In the table below are the band gap and ionisation energy of 9 films that contain magnesium. These values were not taken from elsewhere but calculated by us with PBEsol+D3(BJ) in GPAW. Structural relaxation had already been carried out with r2SCAN before these values were calculated.

| crystal | crystal structure | film | band gap (eV) | ionisation energy (eV) |
|---|---|---|---|---|
| Mg2Ge(111) | antifluorite | 3.7 Å | 0.7 | 3.596 |
| MgBeSe2(11-20) | P3m1 | 5.8 Å | 2.8 | 5.860 |
| MgZnSe2(10-10) | R-3m | 6.6 Å | 0.2 | 4.918 |
| MgHg2S3(11-20) | P3m1 | 4.1 Å | 1.9 | 5.971 |
| MgZnO2(001) | I4_1/amd | 10.6 Å | 1.4 | 4.509 |
| MgHg2Te2S(11-20) | P3m1 | 8.9 Å | 1.1 | 5.434 |
| MgTe(110) | rock salt | 16.7 Å | 0.4 | 4.770 |
| Mg2Zn4Te3S3(010) | Cm | 12.4 Å | 1.7 | 5.511 |
| NaMgF3(001) | Pnma | 10.7 Å | 6.0 | 7.990 |

The table suggests that a higher ionisation energy goes, more often than not, with a larger band gap. This tendency does not hold everywhere. MgZnSe2(10-10) has a higher ionisation energy than Mg2Ge(111) (4.918 eV against 3.596 eV), yet its band gap of 0.2 eV is smaller than the 0.7 eV of Mg2Ge(111).